# Calculated band gap, ionisation energy and electron affinity for films that contain phosphorus

All 7 films that contain phosphorus in the table were run through Quantum ESPRESSO with HSE06 to obtain their band gap, ionisation energy and electron affinity. Relaxation of the structures was done separately, with r2SCAN, ahead of these runs.

```
crystal         crystal structure    film  band gap (eV)  ionisation energy (eV)  electron affinity (eV)
BP(110)               zinc blende  11.2 Å          1.065                    6.08                   5.015
CaZn2P2(11-20)              P-3m1   6.0 Å          1.437                    4.63                   3.188
Sr3P4(010)                   Fdd2  12.9 Å          1.577                    3.60                   2.020
B2PN(11-20)                   R3m   5.8 Å          2.071                    5.94                   3.873
B6P(0001)                    R-3m   7.9 Å          2.111                    6.04                   3.927
Al2PN(11-20)                 P3m1   5.2 Å          2.303                    5.86                   3.560
AlP(10-10)               wurtzite  10.0 Å          2.589                    6.19                   3.605
```

At the top of the range sits BP(110), with an electron affinity of 5.015 eV. Sr3P4(010) is at the bottom with 2.020 eV. As a rule, though with exceptions, the electron affinity is larger in crystals whose ionisation energy is higher. Compared with B6P(0001), AlP(10-10) has a higher ionisation energy, 6.19 eV against 6.04 eV, and nevertheless a smaller electron affinity, 3.605 eV against 3.927 eV. The 3 crystals that contain boron have a mean electron affinity of 4.272 eV, against 3.093 eV for the rest.